### Sheets that contain chromium: maximum atomic spin moment and ionisation energy

Listed here are 9 sheets that contain chromium together with their maximum atomic spin moment and ionisation energy. The values were computed with PBEsol in VASP.

```
crystal,max. spin moment of an atom (μB),ionisation energy (eV)
Cr2AsPS8,2.7,5.681
CrPS4,2.8,5.638
VCr2CoCl12,2.8,5.774
CrCl3,2.8,6.468
CrGaBr6,2.8,6.413
TiCrCl6,3.0,5.165
TiCrBr2Cl4,3.0,5.061
TiCrBr5Cl,3.0,4.970
TiCrBr6,3.1,4.971
```

The highest ionisation energy in the table is that of CrCl3, at 6.468 eV, and the lowest is that of TiCrBr5Cl, at 4.970 eV. As a tendency, the crystals whose ionisation energy is higher show a smaller maximum atomic spin moment. Against the tendency, CrCl3 shows a higher ionisation energy than Cr2AsPS8 (6.468 eV against 5.681 eV) together with a larger maximum atomic spin moment (2.8 μB against 2.7 μB). A mean ionisation energy of 5.042 eV is found for the 4 crystals that contain titanium, and one of 5.995 eV for the others.